The ionisation energy and electron affinity of films with (100) faces

The values in the table come from r2SCAN calculations in VASP 6.6.1 and give the ionisation energy and electron affinity of 13 films with (100) faces. The calculations start from crystal structures relaxed with PBEsol.

```
crystal,crystal structure,film,ionisation energy (eV),electron affinity (eV)
ZnNiAs2Te2(100),Pmn2_1,4.3 Å,5.1,4.4
TiO2(100),rutile,4.6 Å,8.4,4.7
Sc3Ga2N5(100),C2/m,18.0 Å,4.4,3.3
AlGaInN3(100),C2/m,15.0 Å,6.7,6.5
SiGeSn(100),Ima2,"6.2 Å, H-capped",4.8,3.3
RbAuS(100),Cmcm,16.5 Å,4.3,2.0
Sc2GeS4(100),I-4m2,7.8 Å,4.7,3.9
CdCu2GeSe4(100),I-42m,5.7 Å,5.4,4.4
Zn3CdHgSe5(100),Imm2,6.2 Å,5.5,3.9
NbAlO4(100),C2/m,11.6 Å,8.1,4.3
SnO2(100),P4_2/mnm,9.5 Å,8.5,6.4
SrZrO3(100),Pnma,11.6 Å,6.1,2.0
ZnSiO3(100),C2/m,17.6 Å,6.5,4.6
```

Crystals with a larger electron affinity tend to have a higher ionisation energy as well, though the relation is not strict. Compared with SrZrO3(100), Sc2GeS4(100) has a larger electron affinity, 3.9 eV against 2.0 eV, but an ionisation energy that is lower, 4.7 eV against 6.1 eV. Although AlGaInN3(100) and SnO2(100) share almost the same electron affinity (6.5 eV and 6.4 eV), their ionisation energy is clearly different, 6.7 eV and 8.5 eV.